## Worked example: formation energy and mean nearest-neighbour distance of crystals that contain aluminium

The following table contains calculated values of formation energy and mean nearest-neighbour distance for 14 crystals that contain aluminium. The calculations were carried out in the unnamed code with r2SCAN. The column of mean atomic mass was not produced by the calculations. It is simply worked out from the formula.

| crystal | structure | mean atomic mass (u) | formation energy (eV/atom) | mean nearest-neighbour distance (Å) |
|---|---|---|---|---|
| ZrTiAl4O10 | Amm2 | 25 | -3.328 | 1.87 |
| GaAl3N4 | P-43m | 26 | -1.369 | 1.90 |
| ZnAl7 | P4/mmm | 32 | 0.017 | 2.81 |
| Al3Ga2InN6 | Pm | 35 | -0.991 | 1.91 |
| Al5InSbN5 | P3m1 | 37 | -0.994 | 1.98 |
| Mn4Al4CoNi3Si4 | P-43m | 42 | -0.346 | 2.41 |
| AlWO4 | P2_1/c | 46 | -2.564 | 1.91 |
| Al6Sb2AsP3 | P3m1 | 48 | -0.496 | 2.44 |
| Al7Pt | Fm-3m | 48 | -0.259 | 2.79 |
| Y2AlSi2 | Immm | 52 | -0.792 | 2.69 |
| Al4CuIr | I422 | 61 | -0.445 | 2.54 |
| AlCu6Rh | P-6m2 | 64 | -0.091 | 2.56 |
| AlPd3 | I4/mcm | 87 | -0.647 | 2.56 |
| AlCuAu2 | I-4m2 | 121 | -0.246 | 2.70 |

Of all crystals in the table, ZnAl7 has the highest formation energy, 0.017 eV/atom, while ZrTiAl4O10 has the lowest formation energy, -3.328 eV/atom. When the crystals are compared in pairs, the one with the larger mean nearest-neighbour distance usually also has the higher formation energy. An exception to this tendency is formed by Y2AlSi2 and Mn4Al4CoNi3Si4. The mean nearest-neighbour distance of Y2AlSi2 is larger (2.69 Å against 2.41 Å), yet its formation energy (-0.792 eV/atom) is lower than that of Mn4Al4CoNi3Si4 (-0.346 eV/atom). Clearly different values of formation energy are obtained for ZrTiAl4O10 (-3.328 eV/atom) and GaAl3N4 (-1.369 eV/atom), even though their mean nearest-neighbour distance is nearly the same (1.87 Å and 1.90 Å).